Listed below are 8 crystals that contain lanthanum with their shortest interatomic distance and density, as calculated with PBEsol in the unnamed code.

```
crystal         structure  shortest distance (Å)  density (g/cm³)
LaSb            rock salt                   3.23             6.44
LaAs            rock salt                   3.06             6.23
LaZnSbO            P4/nmm                   2.39             6.88
LaAgSO             P4/nmm                   2.36             6.81
LaRu2P2            I4/mmm                   2.32             7.84
LaFeO3   cubic perovskite                   1.90             7.30
La2CuO4              Cmce                   1.90             7.21
LaWN3                 R3c                   1.90             9.58
```

The table showed a tendency for crystals of higher density to have a smaller shortest interatomic distance. Not every crystal followed this tendency. LaRu2P2, with a density of 7.84 g/cm³, had a higher density than La2CuO4 (7.21 g/cm³), yet its shortest interatomic distance of 2.32 Å was larger than the 1.90 Å of La2CuO4. Divided into the 4 crystals that contain oxygen and the remaining ones, the table gave mean values of shortest interatomic distance of 2.14 Å and 2.63 Å.